# Table of electron affinity, surface energy, minimum direct gap and mean nearest-neighbour distance for films with (11-20) faces

The table lists 13 films with (11-20) faces with their electron affinity, surface energy, minimum direct gap and mean nearest-neighbour distance. All values were calculated with PBE in VASP.

\begin{tabular}{lrrrrrr}
\hline
crystal & crystal structure & film & electron affinity (eV) & surface energy (J/m²) & minimum direct gap (eV) & mean nearest-neighbour distance (Å) \\
\hline
HgSe(11-20) & wurtzite & 8.9 Å & 4.661 & 0.091 & 0.83 & 2.62 \\
CsNaCl2(11-20) & R-3m & 8.9 Å & 1.429 & 0.108 & 4.43 & 2.88 \\
ZnCdHgS3(11-20) & P3m1 & 8.2 Å & 4.476 & 0.230 & 1.42 & 2.41 \\
Mg2PBr(11-20) & R3m & 4.2 Å & 3.505 & 0.305 & 2.09 & 2.45 \\
BeTe(11-20) & wurtzite & 8.0 Å & 3.109 & 0.362 & 2.44 & 2.39 \\
Ga2In3As3P2(11-20) & R3m & 4.2 Å & 3.627 & 0.377 & 1.83 & 2.45 \\
Al3SbAsP(11-20) & P3m1 & 4.1 Å & 3.689 & 0.487 & 1.95 & 2.40 \\
Mg5Se2S3(11-20) & R3m & 6.2 Å & 3.153 & 0.511 & 2.88 & 2.43 \\
AlInP2(11-20) & R3m & 6.1 Å & 4.776 & 0.729 & 0.68 & 2.40 \\
AlP(11-20) & wurtzite & 7.8 Å & 3.918 & 0.797 & 1.94 & 2.34 \\
MgO(11-20) & P6\_3/mmc & 3.5 Å & 2.501 & 1.127 & 3.02 & 1.97 \\
ZnSiN2(11-20) & R3m & 4.6 Å & 4.527 & 1.267 & 1.43 & 1.75 \\
Mg2ZnCdO4(11-20) & R3m & 7.8 Å & 4.476 & 1.296 & 1.34 & 1.98 \\
\hline
\end{tabular}

The mean nearest-neighbour distance and the surface energy tend to move in opposite ways. A larger mean nearest-neighbour distance usually comes with a lower surface energy. Compare Mg5Se2S3(11-20) and BeTe(11-20): mean nearest-neighbour distance 2.43 Å and 2.39 Å, surface energy 0.511 J/m² and 0.362 J/m². Here the crystal with the larger mean nearest-neighbour distance has the higher surface energy, against the trend. The surface energy is highest for Mg2ZnCdO4(11-20) (1.296 J/m²) and lowest for HgSe(11-20) (0.091 J/m²).